### Summary of volumes per atom in crystals of space group R-3m

For 11 crystals of space group R-3m, volumes per atom were calculated with PBE in the unnamed plane-wave code and are tabulated below. The column of mean atomic mass needs no calculation, since the formula fixes it.

```
crystal   volume per atom (Å³)  mean atomic mass (u)
MoTe2                     31.7                 117.0
RuSn3                     22.5                 114.3
Ag                        18.0                 107.9
Zr                        23.1                  91.2
SiBr7                     32.0                  73.4
SnP2                      23.6                  60.2
NbN2                      13.2                  40.3
Al3In2N5                  10.3                  38.1
Al4N3                      9.6                  21.4
CoH4                       5.6                  12.6
B2O                        6.7                  12.5
```

Broadly, a crystal with a higher mean atomic mass also has a larger volume per atom. One case against the tendency is RuSn3 versus SiBr7: mean atomic mass 114.3 u against 73.4 u, but volume per atom 22.5 Å³ against 32.0 Å³, so the volume per atom of RuSn3 is smaller.

Averaged over the 3 crystals that contain nitrogen, the volume per atom is 11.0 Å³. For the rest it is 20.4 Å³. Values of volume per atom run from 5.6 Å³ (CoH4) up to 32.0 Å³ (SiBr7).